The table below lists the calculated transverse speed of sound, formation energy and estimated Vickers hardness of 9 crystals of space group Imm2. All values were obtained with PET-OMat-S in UPET.

```
crystal	transverse speed of sound (km/s)	formation energy (eV/atom)	estimated Vickers hardness (GPa)
Si9C	5.217	0.1059	10.04
In7As2P3N2	2.424	-0.0403	4.74
Ga2In3Sb4As	2.009	-0.1267	3.26
GaInBN3	3.416	-0.1356	10.78
GaIn2SbAs2	2.212	-0.2102	3.93
In3As2P	2.331	-0.2296	4.18
GaIn4As5	2.258	-0.2454	4.06
Al3SbAsP	3.198	-0.3731	5.35
Al2GaAsP2	3.664	-0.5126	6.73
```

No clear connection between the formation energy and the estimated Vickers hardness can be seen in these data. The formation energy ranges from -0.5126 eV/atom for Al2GaAsP2 to 0.1059 eV/atom for Si9C.